Computed values for crystals that contain selenium: formation energy and effective electron mass

Using PBE+D3(BJ) as implemented in VASP 6.6.1, the formation energy and effective electron mass were computed for 10 crystals that contain selenium. The table summarizes these values. The mean atomic mass is not a result of the calculations. It follows directly from the chemical formula.

```
crystal       structure  formation energy (eV/atom)  mean atomic mass (u)  electron mass (mₑ)
Bi2Sb2Te4SeS         Cm                       -0.23                 128.3                 0.2
ScSb3Te4Se2          Pm                       -0.47                 107.9                 0.3
HfSeS              P2/m                       -1.51                  96.5                 0.4
In2Se2S              Cm                       -0.53                  83.9                 0.3
ZrHf2Se2S4         P3m1                       -1.57                  81.6                 0.5
HfSn3Se4S4           Pm                       -0.68                  81.6                 0.5
In4SeS3             R3m                       -0.55                  79.3                 0.1
ZrSn2Se2S4         P3m1                       -0.82                  68.3                 0.5
WMo3SeS7           P3m1                       -0.95                  64.6                 0.7
AlPSe4             I222                       -0.32                  62.3                 0.6
```

- Among the crystals in the table, WMo3SeS7 has the largest effective electron mass, at 0.7 mₑ, and In4SeS3 the smallest, at 0.1 mₑ.
- As a rule, though not without exceptions, the crystals whose effective electron mass is larger are those whose mean atomic mass is lower.
- The comparison of HfSeS with In4SeS3 runs against this pattern. Although HfSeS has a larger effective electron mass (0.4 mₑ versus 0.1 mₑ), its mean atomic mass of 96.5 u is higher than that of In4SeS3 (79.3 u).